Calculated band gaps of crystals of space group P6_3/mmc

For 10 crystals of space group P6_3/mmc, the band gaps were calculated with r2SCAN using GPAW 26.7.0. The results are collected in the following table. The structures used here are those obtained from a relaxation with LDA. The mean atomic mass is derived from the formula alone and does not come from the calculations.

```
crystal	band gap (eV)	mean atomic mass (u)
ScInO3	3.167	41.55
CuScO2	2.574	35.12
AlCuO2	2.435	30.63
GaCuO2	1.424	41.32
MgTe	1.207	75.95
ScInSe3	0.711	79.34
BaCuP	0.000	77.28
SrPtAs	0.000	119.21
SrCuP	0.000	60.71
BaPtAs	0.000	135.78
```

ScInO3 and GaCuO2 have nearly the same mean atomic mass (41.55 u and 41.32 u) but clearly different values of the band gap (3.167 eV and 1.424 eV). In most cases, a crystal with a higher mean atomic mass has a smaller band gap. The tendency does not hold for ScInSe3 and SrCuP. Although the mean atomic mass of ScInSe3 is higher (79.34 u, compared with 60.71 u), its band gap of 0.711 eV is larger than the 0.000 eV of SrCuP. Of the crystals in the table, 4 contain oxygen. Their mean band gap is 2.400 eV, while that of the other crystals is 0.320 eV.